Each row is one of 6 crystals that contain nickel, with its Debye temperature, density of states near the Fermi level and longitudinal speed of sound as calculated with r2SCAN in VASP.

<table>
<tr><th>crystal</th><th>structure</th><th>elastic Debye temperature (K)</th><th>DOS within 0.2 eV of the Fermi level (states/eV per atom)</th><th>longitudinal speed of sound (km/s)</th></tr>
<tr><td>NiSi</td><td>Pmmn</td><td>520</td><td>0.257</td><td>6.724</td></tr>
<tr><td>NiB</td><td>Cmcm</td><td>682</td><td>0.266</td><td>7.748</td></tr>
<tr><td>AlNi</td><td>R-3m</td><td>500</td><td>0.376</td><td>6.588</td></tr>
<tr><td>MgNi2Sb</td><td>Heusler</td><td>341</td><td>0.399</td><td>5.000</td></tr>
<tr><td>Mg3Ni</td><td>Cu3Au type</td><td>408</td><td>0.409</td><td>5.770</td></tr>
<tr><td>MgNi2Sn</td><td>Heusler</td><td>369</td><td>0.483</td><td>5.171</td></tr>
</table>

There's a trend here: go to a higher density of states near the Fermi level and the longitudinal speed of sound tends to be lower. One exception is NiB against NiSi: NiB has the higher density of states near the Fermi level (0.266 states/eV per atom against 0.257 states/eV per atom), yet its longitudinal speed of sound is higher, 7.748 km/s against 6.724 km/s. Here's one grouping: 3 crystals that contain magnesium, with a mean density of states near the Fermi level of 0.430 states/eV per atom, and the others, with a mean of 0.300 states/eV per atom. Of all the crystals here, MgNi2Sn gives the highest density of states near the Fermi level, 0.483 states/eV per atom, and NiSi the lowest density of states near the Fermi level, 0.257 states/eV per atom.